This table collects 12 crystals that contain iron together with their volume per atom and Fermi velocity. The values come from calculations with PBE, run in CP2K 2026.2.

| crystal | structure | volume per atom (Å³) | mean Fermi velocity (×10⁵ m/s) |
|---|---|---|---|
| AlGaFePd | P4mm | 13.3 | 5.2 |
| Ga2FePt | P4/mmm | 13.7 | 4.7 |
| FeCo2Ge | Heusler | 11.9 | 3.8 |
| FeSe | rock salt | 17.7 | 2.2 |
| Fe2PdPt | I4/mmm | 14.1 | 4.2 |
| FePt | P4/mmm | 14.1 | 5.0 |
| FeS | NiAs type | 12.4 | 2.7 |
| MnFeCo2 | P4/mmm | 11.7 | 3.1 |
| FeRh | CsCl type | 13.7 | 2.9 |
| FeCo | Cmmm | 11.5 | 4.1 |
| FeNiB2 | Amm2 | 8.0 | 3.8 |
| MnFeNiPt | Pmmm | 13.3 | 3.3 |

For this set of crystals, there is no clear link between the volume per atom and the Fermi velocity. The largest volume per atom belongs to FeSe (17.7 Å³), and the smallest to FeNiB2 (8.0 Å³).